### Density of states near the Fermi level and net spin moment per atom for crystals that contain cobalt

Below you will find 13 crystals that contain cobalt. Their density of states near the Fermi level and net spin moment per atom were computed with PBEsol in Quantum ESPRESSO 7.5. Unlike the other columns, the mean atomic mass is taken from the formula and not from the calculations.

| crystal | structure | mean atomic mass (u) | DOS within 0.2 eV of the Fermi level (states/eV per atom) | net moment per atom (μB) |
|---|---|---|---|---|
| V2CoPtSi4 | Pm | 59 | 0.50 | 0.03 |
| LaScCoO4 | I4mm | 44 | 0.22 | 0.14 |
| LaCoCuGe2 | I-4m2 | 81 | 0.74 | 0.21 |
| CoPtW6 | Pm-3 | 170 | 1.06 | 0.21 |
| CoCu3 | Pmm2 | 62 | 0.84 | 0.39 |
| CoNi2Ru | R3m | 69 | 1.33 | 0.53 |
| Co3Cu4 | R-3m | 62 | 0.90 | 0.69 |
| Co2NiPt | Pmmm | 93 | 1.09 | 1.18 |
| Co3Cu | P4/mmm | 60 | 1.07 | 1.23 |
| Co2Ni | I4/mmm | 59 | 1.10 | 1.32 |
| FeCoNi2 | F-43m | 58 | 1.06 | 1.39 |
| Co6PdPt | P4/mmm | 82 | 1.13 | 1.42 |
| FeCo6Pt | P4/mmm | 76 | 1.10 | 1.64 |

If you compare pairs of crystals, the one with the higher density of states near the Fermi level mostly also has the larger net spin moment per atom. Compare CoNi2Ru with FeCoNi2: CoNi2Ru has a higher density of states near the Fermi level (1.33 states/eV per atom versus 1.06 states/eV per atom), and still its net spin moment per atom of 0.53 μB is smaller than the 1.39 μB of FeCoNi2. The density of states near the Fermi level of CoPtW6 (1.06 states/eV per atom) is very close to that of Co3Cu (1.07 states/eV per atom). Their net spin moment per atom, 0.21 μB and 1.23 μB, is clearly different.

Calculations of this kind do not tell us whether all of these crystals can actually be made. Some of them exist only on paper.